Calculated density and mean nearest-neighbour distance of crystals that contain selenium

In the following table I have gathered the density and mean nearest-neighbour distance of 8 crystals that contain selenium, which were obtained from PBE+D3(BJ) calculations carried out in CP2K.

```
crystal,structure,density (g/cm³),mean nearest-neighbour distance (Å)
K8Te3Se,Pm-3m,2.543,3.3957
K5AgSe3,P-62m,2.844,2.9803
Rb2Se,antifluorite,3.224,3.4705
KInSe2,I-42d,4.075,2.7656
LaAlSe3,I-4m2,4.565,2.6376
ZnSe,zinc blende,5.247,2.4572
HgPb3Se4,Pm,6.960,2.8406
Hg4Se3S,P-43m,7.713,2.6224
```

At 3.4705 Å, the mean nearest-neighbour distance of Rb2Se is the largest in the table, whereas ZnSe has the smallest mean nearest-neighbour distance, with 2.4572 Å. There is a tendency in the table for a higher density to go together with a smaller mean nearest-neighbour distance, even if not every crystal fits it. One exception can be seen when comparing HgPb3Se4 with LaAlSe3. Although HgPb3Se4 has the higher density (6.960 g/cm³ against 4.565 g/cm³), its mean nearest-neighbour distance of 2.8406 Å is larger than that of LaAlSe3, which is 2.6376 Å.